## Worked example: the density of states near the Fermi level and Fermi velocity of crystals of space group P3m1 that contain nitrogen

The following table gives calculated values for the density of states near the Fermi level and Fermi velocity of 10 crystals of space group P3m1 that contain nitrogen. The calculations were carried out in Quantum ESPRESSO with r2SCAN. The crystal structures used here had previously been relaxed with PBEsol. The mean atomic mass is included for comparison. It is fixed by the formula and is not a computed result.

| crystal | DOS within 0.2 eV of the Fermi level (states/eV per atom) | mean atomic mass (u) | mean Fermi velocity (×10⁵ m/s) |
|---|---|---|---|
| MgCuNF | 1.110 | 30.2 | 1.261 |
| TiTaCN | 0.658 | 63.7 | 2.636 |
| TaVCN | 0.650 | 64.5 | 2.925 |
| TiNbCN | 0.638 | 41.7 | 2.525 |
| NbVCN | 0.623 | 42.5 | 2.902 |
| TiRuCN | 0.437 | 43.7 | 3.050 |
| TiVCN | 0.411 | 31.2 | 3.073 |
| ZrVCN | 0.391 | 42.0 | 3.627 |
| TiMoN | 0.376 | 52.6 | 5.217 |
| HfMoN | 0.301 | 96.1 | 5.979 |

The density of states near the Fermi level ranges from 0.301 states/eV per atom for HfMoN to 1.110 states/eV per atom for MgCuNF. In most cases, a crystal whose density of states near the Fermi level is higher has a Fermi velocity that is lower. The tendency does not hold for every pair. Compare TiTaCN and TiNbCN: TiTaCN has the higher density of states near the Fermi level (0.658 states/eV per atom against 0.638 states/eV per atom), while its Fermi velocity is higher (2.636 ×10⁵ m/s against 2.525 ×10⁵ m/s).